Table of net spin moments per atom for crystals of two elements

Using SIESTA 5.4.2 at the optB88-vdW level, we calculated the net spin moments per atom of 8 crystals of two elements. The results are tabulated below. The geometries used here were obtained from an earlier relaxation with PBE. Unlike the other columns, the mean atomic mass requires no calculation, as it is fixed by the formula.

\begin{tabular}{lrrr}
\hline
crystal & structure & net moment per atom (μB) & mean atomic mass (u) \\
\hline
Co3O4 & Fd-3m & 0.00 & 34.4 \\
Fe7Co & Cmmm & 2.22 & 56.2 \\
FeNi4 & C2/m & 1.02 & 58.1 \\
FeSn & P6/mmm & 0.00 & 87.3 \\
FeSb & P6/mmm & 0.00 & 88.8 \\
Ni3Ir & R-3m & 0.56 & 92.1 \\
CoIr & Pm & 0.79 & 125.6 \\
FePt3 & Cu3Au type & 1.05 & 160.3 \\
\hline
\end{tabular}

Sorting by net spin moment per atom does not bring the mean atomic mass into any recognisable order.